**Distance to the site's neighbours, maximum gap near the Fermi level and change in volume per atom computed for bismuth-doped crystals**

This section treats 16 bismuth-doped crystals. The table gives their distance to the site's neighbours, maximum gap near the Fermi level and change in volume per atom, each computed with PBEsol in VASP.

| crystal | crystal structure | defect | mean distance to neighbours (Å) | max. gap near the Fermi level (eV) | change in volume (%) |
|---|---|---|---|---|---|
| CaY2Te2Se2 | P2/m | Bi-doped, cell of 28 atoms | 3.07 | 0.2 | 1.875 |
| GeTe | R3m | Bi-doped, +1% biaxial strain in the (0001) plane, cell of 32 atoms | 2.95 | 0.3 | -0.760 |
| Mg3Pb3SeS5 | P3m1 | Bi-doped, cell of 48 atoms | 2.90 | 0.3 | -0.324 |
| CdTe | wurtzite | Bi-doped, cell of 36 atoms | 2.82 | 0.4 | 0.269 |
| Cd4Te3Se | P-43m | Bi-doped, cell of 32 atoms | 2.82 | 0.3 | 1.405 |
| ZnHgSeS | P3m1 | Bi-doped, cell of 36 atoms | 2.79 | 0.3 | 3.534 |
| Sr2ZnN2 | I4/mmm | Bi-doped, cell of 25 atoms | 2.69 | 0.2 | -0.991 |
| Mg2ZnO3 | P-3m1 | Bi-doped, cell of 24 atoms | 2.34 | 2.1 | 8.808 |
| BAs | zinc blende | Bi-doped, cell of 54 atoms | 2.25 | 1.0 | 1.575 |
| ZnCdO2 | P3m1 | Bi-doped, cell of 36 atoms | 2.22 | 0.8 | 1.388 |
| SnSiO4 | Cmmm | Bi-doped, +1.5% biaxial strain in the (001) plane, cell of 24 atoms | 2.19 | 1.1 | 4.944 |
| GeSn3O8 | P2/m | Bi-doped, cell of 24 atoms | 2.18 | 0.4 | 3.277 |
| Ba2TiSnO6 | Amm2 | Bi-doped, cell of 40 atoms | 2.17 | 1.0 | 3.140 |
| Ba2HfTiO6 | Fm-3m | Bi-doped, cell of 40 atoms | 2.14 | 0.9 | 4.062 |
| Li2TiGeO5 | P4/nmm | Bi-doped, cell of 36 atoms | 2.12 | 2.4 | 4.066 |
| Si3N4 | P6_3/m | Bi-doped, cell of 28 atoms | 2.12 | 1.6 | 5.794 |

If we separate the 4 crystals that contain tellurium from the rest, their mean distance to the site's neighbours is 2.92 Å, against 2.34 Å for the remainder. On the whole, the distance to the site's neighbours falls as the maximum gap near the Fermi level rises, although the trend admits exceptions. Bi-doped Mg2ZnO3 and Bi-doped Ba2HfTiO6 depart from the trend. With a maximum gap near the Fermi level of 2.1 eV, Bi-doped Mg2ZnO3 exceeds Bi-doped Ba2HfTiO6 (0.9 eV), yet the distance to the site's neighbours of Bi-doped Mg2ZnO3, 2.34 Å, is larger than that of Bi-doped Ba2HfTiO6, 2.14 Å.